Computed density and volume per atom for crystals that contain oxygen

For 7 crystals that contain oxygen, the table gives the density and volume per atom as obtained from r2SCAN+D3(BJ)-ATM calculations carried out with the unnamed plane-wave code. The mean atomic mass in the table is not a result of the calculations but follows directly from the chemical formula.

```json
[
  {"crystal": "SrCaO2", "structure": "P4/mmm", "mean atomic mass (u)": 39.92, "density (g/cm³)": 4.293, "volume per atom (Å³)": 15.444},
  {"crystal": "MgZnO2", "structure": "C2/m", "mean atomic mass (u)": 30.42, "density (g/cm³)": 5.355, "volume per atom (Å³)": 9.434},
  {"crystal": "ZnAlNO", "structure": "Pmc2_1", "mean atomic mass (u)": 30.59, "density (g/cm³)": 4.639, "volume per atom (Å³)": 10.950},
  {"crystal": "TiSn3O8", "structure": "C222", "mean atomic mass (u)": 44.33, "density (g/cm³)": 5.644, "volume per atom (Å³)": 13.042},
  {"crystal": "AlCuO2", "structure": "P3m1", "mean atomic mass (u)": 30.63, "density (g/cm³)": 4.682, "volume per atom (Å³)": 10.865},
  {"crystal": "ZrSiO4", "structure": "F-43m", "mean atomic mass (u)": 30.55, "density (g/cm³)": 2.181, "volume per atom (Å³)": 23.262},
  {"crystal": "ZnGa2O4", "structure": "spinel", "mean atomic mass (u)": 38.40, "density (g/cm³)": 6.216, "volume per atom (Å³)": 10.258}
]
```

The largest volume per atom in the table belongs to ZrSiO4 (23.262 Å³), the smallest to MgZnO2 (9.434 Å³). As a rule, though not always, a crystal with a larger volume per atom has a lower density. An exception is found in TiSn3O8 and AlCuO2, where the crystal with the larger volume per atom, TiSn3O8 (13.042 Å³ against 10.865 Å³), has the higher density, 5.644 g/cm³ against 4.682 g/cm³. For TiSn3O8 the volume per atom is the larger, yet its density is the higher. This follows from its heavier atoms, with a mean atomic mass of 44.33 u compared with 30.63 u for AlCuO2. Dividing mass by volume, the larger mass outweighs the larger volume.